Calculations with rVV10 in the unnamed plane-wave code supply the substitution energy and distance to the site's neighbours of 9 point defects in crystals that contain indium, and the table collects the results.

| crystal | crystal structure | defect | substitution energy (eV) | mean distance to neighbours (Å) |
|---|---|---|---|---|
| In3Se4 | R-3m | P-doped, cell of 28 atoms | 1.19 | 2.56 |
| InSe | P-6m2 | Y-doped, cell of 32 atoms | −1.45 | 2.82 |
| ScInTe3 | Cmc2_1 | Mn-doped, cell of 30 atoms | 3.10 | 2.89 |
| InBi3Se6 | Cm | Ge-doped, cell of 30 atoms | 0.73 | 2.92 |
| Zn2In2S5 | R3m | Br-doped, cell of 36 atoms | 0.28 | 2.47 |
| Zn3In2Te6 | P3m1 | Cd-doped, cell of 33 atoms | −0.17 | 2.86 |
| GaIn3Se3S | P3m1 | Si-doped, cell of 32 atoms | 1.52 | 2.49 |
| In3Te4 | R-3m | Se-doped, cell of 28 atoms | −0.30 | 2.77 |
| HfIn2Se3 | P2_1/m | Zn-doped, cell of 24 atoms | 0.92 | 3.16 |

In this table, the substitution energy and the distance to the site's neighbours show no clear relation to each other. Zn-doped HfIn2Se3 stands out with a distance to the site's neighbours of 3.16 Å, the largest in the table, while the distance to the site's neighbours of Br-doped Zn2In2S5, at 2.47 Å, is the smallest. Throughout, the defects carry no charge, and their energies assume that atoms are exchanged with the pure elements.